### Table: band gap and mean nearest-neighbour distance of crystals of space group R-3m

For 12 crystals of space group R-3m, the band gap and mean nearest-neighbour distance were calculated with optB88-vdW using CP2K. The results are tabulated below. The mean atomic mass in the table was not calculated in these runs. It follows from the formula.

```
crystal,mean atomic mass (u),band gap (eV),mean nearest-neighbour distance (Å)
RbLaO2,64.09,3.4,2.608
Li4NCl,12.87,1.9,2.077
ScGaN2,35.67,1.6,2.191
ZrGeN2,47.97,0.3,2.313
Sn2TeSe,111.00,0.0,3.141
C,12.01,0.0,1.426
ZrCl,63.34,0.0,2.643
Ag,107.87,0.0,2.953
Hf2SiC,99.27,0.0,2.415
Pd,106.42,0.0,2.785
ZrF,55.11,0.0,2.285
ZrBr,85.56,0.0,2.794
```

The mean nearest-neighbour distance was largest for Sn2TeSe (3.141 Å) and smallest for C (1.426 Å). A larger mean nearest-neighbour distance tended to go with a higher mean atomic mass in this table. ZrCl and Hf2SiC were one exception. Although ZrCl had the larger mean nearest-neighbour distance (2.643 Å, against 2.415 Å for Hf2SiC), its mean atomic mass of 63.34 u was lower than the 99.27 u of Hf2SiC. Down the group, step by step, the mean nearest-neighbour distance went up without exception: ZrF 2.285 Å, ZrCl 2.643 Å, ZrBr 2.794 Å.